The mean nearest-neighbour distance and surface energy shown below for 12 films that contain silicon were calculated with PET-OMat-S, with every run done in UPET.

| crystal | crystal structure | film | mean nearest-neighbour distance (Å) | surface energy (J/m²) |
|---|---|---|---|---|
| Si3N4(0001) | P6_3/m | 4.4 Å | 1.675 | 2.815 |
| SiC(100) | Ama2 | 7.2 Å | 1.738 | 0.398 |
| CoIrSi2(001) | P2_1 | 9.2 Å | 2.351 | 1.428 |
| Pt2SiGe(100) | Pmn2_1 | 7.2 Å | 2.420 | 1.184 |
| PdPtSi(010) | Amm2 | 9.3 Å | 2.434 | 1.716 |
| PdPtSiGe(100) | Pmn2_1 | 5.3 Å | 2.437 | 1.142 |
| TiTaSi2(11-20) | R-3m | 5.4 Å | 2.506 | 1.793 |
| WMoSi4(010) | Pmmn | 3.9 Å | 2.519 | 2.230 |
| W2SiGe(11-20) | P-6m2 | 7.8 Å | 2.525 | 2.015 |
| TaSi2(0001) | P6_222 | 6.5 Å | 2.573 | 1.971 |
| HfSi(100) | Pnma | 10.2 Å | 2.573 | 2.296 |
| SrSi2(001) | P4_332 | 4.9 Å | 2.636 | 0.720 |

Si3N4(0001) and SrSi2(001) mark the lower and upper limits of the mean nearest-neighbour distance, with 1.675 Å and 2.636 Å respectively. Knowing the mean nearest-neighbour distance of a crystal in this set tells us little about its surface energy.